**Computed Poisson's ratio and Debye temperature of crystals of space group Cm**

The table below lists the Poisson's ratio and Debye temperature of 11 crystals of space group Cm. All values were calculated with PET-OMAD-S in UPET.

```
crystal,Poisson's ratio,elastic Debye temperature (K)
HfTiCN,0.217,624.08
Y2AlGa3N6,0.327,474.27
Al6Sb3AsP2,0.276,337.04
Cd4Ge4As3P5,0.362,224.25
In3Ag3TeSe5,0.324,217.10
Zn6Se5S,0.303,281.00
Mg2Cd2Se3S,0.375,201.83
TaVWP3,0.249,482.24
K3NaAg8S6,0.376,164.69
In5As2P3,0.294,264.26
Mg2ZnHgTe4,0.348,163.58
```

Among the crystals in the table, HfTiCN has the highest Debye temperature, at 624.08 K, and Mg2ZnHgTe4 has the lowest Debye temperature, at 163.58 K. In general, the Poisson's ratio tends to be lower where the Debye temperature is higher. One deviation concerns Y2AlGa3N6 and In5As2P3. The Debye temperature is higher for Y2AlGa3N6, at 474.27 K against 264.26 K, but the Poisson's ratio of Y2AlGa3N6, 0.327, is higher than that of In5As2P3, 0.294. Although the Debye temperature of Y2AlGa3N6 (474.27 K) is close to that of TaVWP3 (482.24 K), the two crystals differ markedly in Poisson's ratio: 0.327 against 0.249. Among the crystals in the table, 3 contain sulfur. Their mean Debye temperature is 215.84 K, compared with 348.35 K for the remainder.